**Values of surface energy, maximum atomic spin moment and mean nearest-neighbour distance in films with (001) faces**

Calculations with PBEsol in VASP supplied the surface energy, maximum atomic spin moment and mean nearest-neighbour distance of the 8 films with (001) faces shown in the table.

```
crystal       crystal structure    film  surface energy (J/m²)  max. spin moment of an atom (μB)  mean nearest-neighbour distance (Å)
FeB4(001)                  Pnnm   7.5 Å                   2.87                              0.80                                 1.73
Fe2MoB4(001)               Immm  12.5 Å                   2.74                              1.63                                 1.94
NiCu(001)                  C2/m   7.7 Å                   2.38                              0.26                                 2.39
FeCo4(001)                 C2/m  15.8 Å                   2.91                              2.47                                 2.40
Co(001)                     fcc  15.6 Å                   2.92                              1.81                                 2.43
CrSb2(001)                 Pnnm   4.7 Å                   0.86                              3.45                                 2.62
MnAu2(001)               I4/mmm   4.3 Å                   1.47                              4.05                                 2.76
EuTe(001)             rock salt   6.4 Å                   0.40                              6.64                                 3.17
```

Of all entries, the largest maximum atomic spin moment belongs to EuTe(001) (6.64 μB) and the smallest maximum atomic spin moment to NiCu(001) (0.26 μB). On the whole, the mean nearest-neighbour distance increases with the maximum atomic spin moment, though the trend admits exceptions. FeB4(001) has a larger maximum atomic spin moment than NiCu(001) (0.80 μB against 0.26 μB), yet its mean nearest-neighbour distance is smaller, at 1.73 Å against 2.39 Å.